The surface energy, electron affinity and ionisation energy of 9 films that contain selenium were calculated with r2SCAN, using GPAW, and are given in the table.

| crystal | crystal structure | film | surface energy (J/m²) | electron affinity (eV) | ionisation energy (eV) |
|---|---|---|---|---|---|
| Al2CuAsSe2(100) | I-4m2 | 7.9 Å | 0.6 | 4.258 | 4.40 |
| Tl3AsSe3(11-20) | R3m | 9.8 Å | 0.2 | 3.360 | 4.84 |
| PdSe2(001) | Pa-3 | 6.2 Å | 0.2 | 5.226 | 5.28 |
| GeSnSe2(110) | Cmc2_1 | 12.5 Å | 0.1 | 3.612 | 4.89 |
| ZnSe(10-10) | wurtzite | 3.5 Å | 0.3 | 3.129 | 5.94 |
| Zn3TeSeS(100) | Imm2 | 8.1 Å | 0.4 | 3.530 | 5.55 |
| Zn2BeSeS2(11-20) | P3m1 | 7.5 Å | 0.4 | 3.014 | 6.21 |
| Cd2TeSe(11-20) | P3m1 | 4.4 Å | 0.2 | 3.398 | 5.96 |
| HfGeSe(100) | P4/nmm | 7.4 Å | 1.2 | 4.504 | 4.64 |

Of all entries, HfGeSe(100) has the highest surface energy, 1.2 J/m², and GeSnSe2(110) the lowest surface energy, 0.1 J/m². Between surface energy and ionisation energy the table shows no evident link.